Listed below are 19 crystals that contain nitrogen with their mean nearest-neighbour distance and minimum direct gap. These are calculated values, obtained with r2SCAN in the unnamed plane-wave code.

| crystal | structure | mean nearest-neighbour distance (Å) | minimum direct gap (eV) |
|---|---|---|---|
| CuBC4N4 | P-43m | 1.273 | 3.593 |
| InB2N3 | Cmc2_1 | 1.666 | 1.358 |
| SiGeN2O | Cm | 1.696 | 4.545 |
| B2PN | P-4m2 | 1.738 | 0.682 |
| Sc3V3N8 | P-6 | 1.820 | 1.331 |
| Sc3AlBN5 | Cm | 1.869 | 1.594 |
| ScAlGa4N6 | Cm | 1.937 | 2.838 |
| InAlN2 | Pmn2_1 | 1.946 | 1.478 |
| AlGa2In3N6 | P3m1 | 2.002 | 0.544 |
| Mg3N2 | P6_3/mmc | 2.066 | 1.938 |
| Sc2AlN3 | C2/c | 2.127 | 1.999 |
| Zr3N4 | Fd-3m | 2.136 | 1.150 |
| YSc2N3 | I4/mmm | 2.222 | 0.667 |
| HfNF | half-Heusler | 2.227 | 4.648 |
| MgZrN2 | R-3m | 2.239 | 2.488 |
| Sc2GaIn2N5 | R-3m | 2.243 | 2.195 |
| Sc5InN6 | P-3m1 | 2.255 | 1.651 |
| YScN2 | P4/mmm | 2.355 | 0.427 |
| Y3InN4 | R-3m | 2.410 | 1.837 |

Across these crystals, the minimum direct gap and the mean nearest-neighbour distance vary without any clear relation to each other. In the table, HfNF has the largest minimum direct gap and YScN2 the smallest minimum direct gap, with values of 4.648 eV and 0.427 eV respectively.